What follows are calculated band gap, volume per atom and Young's modulus for 10 crystals of four elements. I did the calculations in SIESTA 5.4.2 at the LDA level.

```
crystal                band gap (eV)  volume per atom (Å³)  Young's modulus (GPa)
Li6BrClO2 (P4/mmm)               4.6                  11.4                 108.01
Cs2NbSbO6 (Fm-3m)                1.0                  13.7                 296.48
LiAgPbN2 (P-4m2)                 0.0                  14.6                  94.27
Zr4CoIr3Sb4 (P-43m)              1.3                  19.8                 208.20
Na2Li2SeS (R3m)                  2.8                  20.1                  41.94
WMoTe2S2 (P-6m2)                 0.0                  20.3                 100.85
Al2CuAsSe2 (I-4m2)               0.8                  21.5                  83.55
TiSnSe3S (Cm)                    0.0                  22.5                  49.55
AlGaSbAs (I2_12_12_1)            0.7                  25.4                  91.90
CdHgSeS (Ima2)                   0.0                  26.4                  38.63
```

There is a loose tendency for crystals with a larger volume per atom to have a lower Young's modulus. Compare AlGaSbAs with Na2Li2SeS. The volume per atom of AlGaSbAs is 25.4 Å³, that of Na2Li2SeS 20.1 Å³, but the Young's modulus of AlGaSbAs, 91.90 GPa, is higher than that of Na2Li2SeS, 41.94 GPa.